## Calculated gap between filled and empty levels and maximum atomic spin moment for point defects in crystals that contain nitrogen

This table covers 12 point defects in crystals that contain nitrogen. Their gap between filled and empty levels and maximum atomic spin moment come from HSEsol calculations run in the unnamed plane-wave code. The crystal structures were relaxed beforehand with PBE.

```
crystal     crystal structure                                      defect  gap between filled and empty levels (eV)  max. spin moment of an atom (μB)
SiGeSnN4                   Pm                  Ga-doped, cell of 28 atoms                                      0.00                              0.21
AlGa4InN6                  Cm                   C-doped, cell of 36 atoms                                      0.00                              0.31
YInN2                    Imm2                  Cd-doped, cell of 32 atoms                                      0.07                              0.15
Zn2GeSnN4                  Pc  Zn vacancy (site 2 of 2), cell of 31 atoms                                      0.22                              0.50
Y2Sc3InN6                  Pm   N vacancy (site 6 of 6), cell of 35 atoms                                      0.31                              0.07
Ca2Mg4AsN3                 Cm                As vacancy, cell of 49 atoms                                      0.33                              0.04
YAlGaN3                    Cm                  Zn-doped, cell of 36 atoms                                      0.43                              0.38
ScGaN2                  P-4m2                Ga vacancy, cell of 31 atoms                                      0.83                              0.49
ScIn2N3                Cmc2_1  In vacancy (site 1 of 2), cell of 23 atoms                                      0.83                              0.71
AlN                  wurtzite            H interstitial, cell of 37 atoms                                      1.39                              0.47
Ge3N4                  P6_3/m                Ge vacancy, cell of 41 atoms                                      1.58                              0.64
Al3Ga2InN6                 P1                  Fe-doped, cell of 36 atoms                                      3.15                              3.76
```

The largest maximum atomic spin moment in the table belongs to Fe-doped Al3Ga2InN6, at 3.76 μB, and the smallest to the As vacancy in Ca2Mg4AsN3, at 0.04 μB. The maximum atomic spin moment and the gap between filled and empty levels mostly rise together across the table.

The tendency fails for C-doped AlGa4InN6 and the As vacancy in Ca2Mg4AsN3. Although C-doped AlGa4InN6 has the larger maximum atomic spin moment, 0.31 μB against 0.04 μB, its gap between filled and empty levels of 0.00 eV is smaller than the 0.33 eV of the As vacancy in Ca2Mg4AsN3. Averaged over the 4 crystals that contain gallium, the maximum atomic spin moment is 1.23 μB, against 0.35 μB for the rest.